Here are 9 crystals of space group Fmmm that contain sulfur with their lattice parameter a, band gap, formation energy and density. These values come from PBEsol calculations run in VASP 6.6.1.

| crystal | a (Å) | band gap (eV) | formation energy (eV/atom) | density (g/cm³) |
|---|---|---|---|---|
| Hg2TeS | 7.32 | 0.000 | 0.1192 | 9.24 |
| Pd3PtS4 | 6.93 | 0.000 | -0.4222 | 7.26 |
| W2S3O3 | 7.56 | 0.000 | -1.0420 | 5.69 |
| SnPb3TeSe2S | 8.61 | 0.000 | -0.4558 | 7.72 |
| GaTlSeS | 6.29 | 0.345 | -0.5657 | 6.63 |
| Cs2Pd2PtS4 | 6.24 | 1.275 | -0.8025 | 5.67 |
| Cs2Pd3S4 | 6.26 | 1.294 | -0.8083 | 5.08 |
| Rb2Pt3S4 | 6.38 | 1.327 | -0.7418 | 6.61 |
| Cs2Pt3S4 | 6.42 | 1.543 | -0.7823 | 6.84 |

In this set, SnPb3TeSe2S has the largest lattice parameter a, 8.61 Å, and Cs2Pd2PtS4 the smallest, 6.24 Å. On the whole, density and lattice parameter a rise together here. Where the density is higher, the lattice parameter a is usually larger as well. Cs2Pt3S4 and W2S3O3 go against the trend. The density is higher for Cs2Pt3S4 (6.84 g/cm³ versus 5.69 g/cm³), but the lattice parameter a of Cs2Pt3S4 (6.42 Å) is smaller than that of W2S3O3 (7.56 Å). Among the 3 crystals that contain caesium, the mean lattice parameter a is 6.31 Å. The remaining crystals give 7.18 Å.

Keep in mind that PBEsol tends to give band gaps below the measured values.